Computed mean nearest-neighbour distance and density of selected crystals of three elements

The mean nearest-neighbour distance and density given here for 8 crystals of three elements are calculated values (MACE-MPA-0, MACE 0.3.16). The mean atomic mass in the table is determined by the composition alone and is not an output of the calculations.

| crystal | mean nearest-neighbour distance (Å) | mean atomic mass (u) | density (g/cm³) |
|---|---|---|---|
| Ge3PbTe4 (Pm-3m) | 3.090 | 116.94 | 6.6 |
| Mg5Ga2In (C222) | 3.052 | 46.97 | 3.6 |
| BaSrGa8 (C2/m) | 2.791 | 78.27 | 5.8 |
| ZrTiCu2 (Cm) | 2.624 | 66.55 | 6.9 |
| Ti4Si3Ge (R3) | 2.602 | 43.54 | 4.7 |
| Co3W2Mo3 (C2) | 2.522 | 104.04 | 12.5 |
| CaNi2Si2 (I4/mmm) | 2.471 | 42.73 | 4.6 |
| MgCo6Si6 (P6/mmm) | 2.358 | 42.03 | 5.8 |

The mean nearest-neighbour distance ranges from 2.358 Å for MgCo6Si6 to 3.090 Å for Ge3PbTe4. Crystals with a higher mean atomic mass tend to have a larger mean nearest-neighbour distance, although not without exception. Compared with Mg5Ga2In, Co3W2Mo3 has a higher mean atomic mass (104.04 u against 46.97 u) and nevertheless a smaller mean nearest-neighbour distance (2.522 Å against 3.052 Å).